I calculated the volume per atom and density for 10 crystals of space group P-6 with PET-MAD-S 1.6, using UPET 0.3.1, and list the results below.

```
crystal	volume per atom (Å³)	density (g/cm³)
ZnW6SiSe6	19.07	10.4
TaNbC2	12.26	10.1
Zr3V2Ru3Si	16.52	7.9
Ti3Co3SiGe2	13.26	6.9
Hf3Si3N8	13.40	6.5
Ca3Ag3As2P	20.84	5.5
Zr3Si3N8	13.57	4.1
Ba2CuSe3	39.32	4.0
V3B3N8	9.62	3.7
CaMgCuS3	20.69	3.0
```

The volume per atom ranges from 9.62 Å³ for V3B3N8 to 39.32 Å³ for Ba2CuSe3. Sorting by density does not bring the volume per atom into any clear order. I compute density as the mean atomic mass over the volume per atom. For a mass in u and a volume in Å³, the factor 1.6605 converts the result to g/cm³. The 3 crystals that contain nitrogen have a mean volume per atom of 12.20 Å³, against 20.28 Å³ for the others.